## Calculated change in volume per atom, substitution energy and distance to the site's neighbours for point defects in crystals that contain selenium

Using VASP and PBE+D3(BJ), we determined the change in volume per atom, substitution energy and distance to the site's neighbours of 6 point defects in crystals that contain selenium. The table summarizes these results.

| crystal | crystal structure | defect | change in volume (%) | substitution energy (eV) | mean distance to neighbours (Å) |
|---|---|---|---|---|---|
| Hf2TiSe3S3 | P3m1 | I-doped, cell of 36 atoms | 1.8 | −0.264 | 2.8420 |
| Ga4Te2SeS | P3m1 | Sb-doped, cell of 32 atoms | 1.3 | 1.494 | 2.6287 |
| NbW2MoSe8 | P-6m2 | Br-doped, cell of 36 atoms | −0.5 | 0.862 | 2.6296 |
| Ga2TeSe | P-6m2 | Br-doped, cell of 32 atoms | −0.7 | −0.146 | 2.6724 |
| TaWSeS3 | P3m1 | P-doped, cell of 24 atoms | −0.8 | 1.336 | 2.4252 |
| Hf2Te2SeS | P3m1 | Nb-doped, cell of 36 atoms | −1.2 | 1.276 | 2.8194 |

The substitution energy tended to fall as the distance to the site's neighbours rose. Against this tendency, the distance to the site's neighbours of Sb-doped Ga4Te2SeS (2.6287 Å) exceeded that of P-doped TaWSeS3 (2.4252 Å), while the substitution energy of Sb-doped Ga4Te2SeS, at 1.494 eV, was higher than that of P-doped TaWSeS3, at 1.336 eV. The calculations placed Sb-doped Ga4Te2SeS at the top of the range in substitution energy, with 1.494 eV, and I-doped Hf2TiSe3S3 at the bottom, with −0.264 eV.

The defects were treated as neutral, and their energies refer to atoms exchanged with the pure elements.